Calculated values of gap between filled and empty levels, maximum atomic spin moment and distance to the site's neighbours for point defects in crystals that contain manganese

For 15 point defects in crystals that contain manganese, the table gives the gap between filled and empty levels, maximum atomic spin moment and distance to the site's neighbours. The values come from calculations with PBE, carried out in VASP.

\begin{tabular}{lrrrrr}
\hline
crystal & crystal structure & defect & gap between filled and empty levels (eV) & max. spin moment of an atom (μB) & mean distance to neighbours (Å) \\
\hline
Mn4Al11 & P-1 & Cr-doped, cell of 30 atoms & 0.000 & 1.1 & 2.632 \\
Mn3CdSe4 & P3m1 & 6.25\% Bi, +2.4\% biaxial strain in the (0001) plane & 0.000 & 4.4 & 2.810 \\
MgTi2MnO6 & R3 & Sb-doped, cell of 40 atoms & 0.000 & 4.3 & 2.033 \\
CaMn2Sb2 & P-3m1 & Bi-doped, cell of 30 atoms & 0.000 & 3.9 & 2.799 \\
MnZnS2 & P3m1 & 25\% Cu & 0.000 & 4.3 & 2.332 \\
HfMnO3 & R3c & Cu-doped, cell of 40 atoms & 0.000 & 4.4 & 2.505 \\
CaMnO3 & Pnma & 8.33\% N & 0.045 & 2.7 & 1.824 \\
NaMnO2 & C2/m & Ti-doped, cell of 32 atoms & 0.077 & 3.7 & 1.978 \\
CaMn2O4 & Fddd & Co-doped, cell of 28 atoms & 0.128 & 3.5 & 1.903 \\
Rb2MnS2 & Ibam & 25\% Ba & 0.171 & 3.9 & 3.475 \\
MnCoF4 & Cmm2 & O-doped, cell of 24 atoms & 0.321 & 4.5 & 1.907 \\
MnS & R-3m & Ga-doped, cell of 28 atoms & 0.449 & 4.1 & 2.600 \\
MnCO3 & R-3c & Ni-doped, cell of 40 atoms & 1.027 & 4.5 & 2.129 \\
Ti3MnO8 & P6\_3mc & Sn-doped, cell of 24 atoms & 1.704 & 2.8 & 2.086 \\
CsMnI3 & P6\_3/mmc & K-doped, cell of 30 atoms & 1.820 & 4.3 & 4.195 \\
\hline
\end{tabular}

No clear trend links the maximum atomic spin moment to the gap between filled and empty levels here.